Using PBEsol calculations run in VASP, the volume per atom, minimum direct gap and density were determined for 7 crystals that contain tungsten. The results are shown below.

```
crystal    structure  volume per atom (Å³)  minimum direct gap (eV)  density (g/cm³)
WSnS5             C2                 32.43                    0.220              3.4
BaWO4       I4_1/amd                 18.95                    4.483              5.6
W3MoO12         Amm2                 13.93                    0.335              6.3
WSnO4           Pnna                 13.60                    0.997              7.5
LaWN3            R3c                 12.65                    1.190              9.6
HfTiW2O10       Pmm2                 12.37                    0.386              7.2
MgCdW2O8          P2                 11.78                    3.143              7.4
```

- Among all entries, the highest density is found for LaWN3 and the lowest density for WSnS5, with values of 9.6 g/cm³ and 3.4 g/cm³ respectively.
- Sorting the crystals by volume per atom reveals a general tendency for the density to be lower where the volume per atom is larger.
- The trend does not hold for every pair. For WSnO4 the volume per atom is 13.60 Å³, larger than the 12.37 Å³ of HfTiW2O10, but the density of WSnO4 is 7.5 g/cm³, which is higher than the 7.2 g/cm³ found for HfTiW2O10.
- Why is WSnO4 denser than HfTiW2O10, when its volume per atom is larger? The explanation lies in the masses: the atoms of WSnO4 weigh 61.1 u on average, those of HfTiW2O10 only 53.9 u, and since density is mean atomic mass over volume per atom, this difference decides the outcome.